## Data on sheets that contain germanium: ionisation energy and band gap

Listed here are 8 sheets that contain germanium with their ionisation energy and band gap. All values were calculated with r2SCAN in VASP 6.6.1. Geometries come from an earlier relaxation with r2SCAN+rVV10.

| crystal | form | ionisation energy (eV) | band gap (eV) |
|---|---|---|---|
| TiGeO3 | single layer | 6.056 | 2.0 |
| Ge2Bi2Se5 | 2 layers | 5.469 | 0.7 |
| Ge2Sb2Se5 | 2 layers | 5.010 | 0.4 |
| GeSnS3 | 2 layers | 5.674 | 1.9 |
| GeBi2Te4 | single layer | 5.328 | 1.2 |
| GeSnSb4Te8 | 2 layers | 4.700 | 0.5 |
| GeSnBi4Te8 | 2 layers | 5.056 | 0.8 |
| Sc2Ge2Se5 | 2 layers | 5.929 | 1.0 |

On the whole, the band gap follows the ionisation energy, with a higher ionisation energy usually accompanied by a larger band gap. For Ge2Bi2Se5 and GeBi2Te4, the tendency is reversed. Although Ge2Bi2Se5 has the higher ionisation energy (5.469 eV against 5.328 eV), its band gap of 0.7 eV is smaller than that of GeBi2Te4, 1.2 eV. Split by whether they contain tellurium, the crystals give mean values of ionisation energy of 5.028 eV for the 3 that do and 5.628 eV for those that do not. The ionisation energy ranges from 4.700 eV for GeSnSb4Te8 to 6.056 eV for TiGeO3.